### Log entry, crystals of space group P2_1 that contain germanium: lattice parameter c and lattice parameter b

For this entry we calculated the lattice parameter c and lattice parameter b of 10 crystals of space group P2_1 that contain germanium, using PBE as implemented in CP2K.

| crystal | c (Å) | b (Å) |
|---|---|---|
| Co2SiGe | 4.55 | 4.53 |
| CoNiSiGe | 4.61 | 4.59 |
| NiRuSiGe | 4.78 | 4.69 |
| Pd2SiGe | 5.39 | 4.75 |
| Ru2SiGe | 4.84 | 4.83 |
| NiRuGe2 | 4.84 | 4.86 |
| CoIrGe2 | 4.84 | 4.87 |
| PdMoGe2 | 5.17 | 4.94 |
| PdIrGe2 | 5.01 | 5.01 |
| Ni4Si3Ge | 6.73 | 5.70 |

No crystal in the table has a lattice parameter b above that of Ni4Si3Ge (5.70 Å) or below that of Co2SiGe (4.53 Å). If you sort by lattice parameter b, you will see the lattice parameter c climb along with it for most of the crystals, though not for every one. Take CoIrGe2 (lattice parameter b 4.87 Å, lattice parameter c 4.84 Å) and Pd2SiGe (lattice parameter b 4.75 Å, lattice parameter c 5.39 Å). The first has the larger lattice parameter b, but its lattice parameter c is smaller, which goes against the trend.